### Effective hole mass, minimum direct gap and effective electron mass for crystals of space group P-4m2

Below you will find 8 crystals of space group P-4m2. Their effective hole mass, minimum direct gap and effective electron mass were computed with GLLB-SC in GPAW 26.7.0. Structure relaxation was done beforehand, using PBE. Unlike the other columns, the mean atomic mass is taken from the formula and not from the calculations.

```
crystal      hole mass (mₑ)  mean atomic mass (u)  minimum direct gap (eV)  electron mass (mₑ)
ZrHfS4                0.487                  66.3                    2.006                 0.5
Zn2TeS                0.269                  72.6                    1.694                 0.1
MgZnO2                1.075                  30.4                    4.195                 0.3
GeSiC2                0.417                  31.2                    2.908                 0.3
ZrHfSe4               0.353                  97.6                    1.121                 0.5
Zn2SeS                0.333                  60.4                    2.628                 0.1
Al2Ga4Sb3P3           0.150                  65.9                    0.732                 0.1
Si5Ge6Sn              0.126                  57.9                    0.616                 0.3
```

The largest minimum direct gap in the table belongs to MgZnO2 (4.195 eV). The smallest minimum direct gap belongs to Si5Ge6Sn (0.616 eV). If you compare pairs of crystals, the one with the larger effective hole mass mostly also has the larger minimum direct gap. The tendency does not hold for ZrHfS4 and GeSiC2. The effective hole mass of ZrHfS4 is 0.487 mₑ and that of GeSiC2 is 0.417 mₑ, but the minimum direct gap of ZrHfS4 (2.006 eV) is smaller than that of GeSiC2 (2.908 eV). Averaged over the 3 crystals that contain zinc, the minimum direct gap is 2.839 eV, compared with 1.477 eV for the rest.